## Debye temperatures of crystals that contain bromine

The table holds calculated Debye temperatures of 11 crystals that contain bromine. Method: PET-OMAD-S. Program: UPET 0.3.1. The column for mean atomic mass is not a result of the calculations. It is taken from the formula.

\begin{tabular}{lrr}
\hline
crystal & elastic Debye temperature (K) & mean atomic mass (u) \\
\hline
K4H3Br (Pm-3m) & 250.9 & 30 \\
Na4Br3Cl (Pm-3m) & 232.5 & 46 \\
Zn4Cd2Hg2P4BrCl3 (Fmm2) & 194.0 & 75 \\
Zn6P3I2Br (P31m) & 191.7 & 68 \\
Rb4BrCl3 (Pm-3m) & 163.2 & 66 \\
K2InAgBr6 (Fm-3m) & 161.6 & 78 \\
KAg3Br4 (Pm-3m) & 157.9 & 85 \\
Cu3AgBr4 (Pm-3m) & 150.2 & 77 \\
CsK3Br4 (Pm-3m) & 147.7 & 71 \\
K2PdBr4 (P4/mmm) & 142.3 & 72 \\
KHgBr3 (cubic perovskite) & 134.9 & 96 \\
\hline
\end{tabular}

K4H3Br has the highest Debye temperature in the table, 250.9 K. The lowest Debye temperature belongs to KHgBr3, with 134.9 K. A higher Debye temperature mostly goes with a lower mean atomic mass. K2InAgBr6 does not follow this. Its Debye temperature is higher than that of CsK3Br4, 161.6 K against 147.7 K. Yet its mean atomic mass is higher: 78 u against 71 u.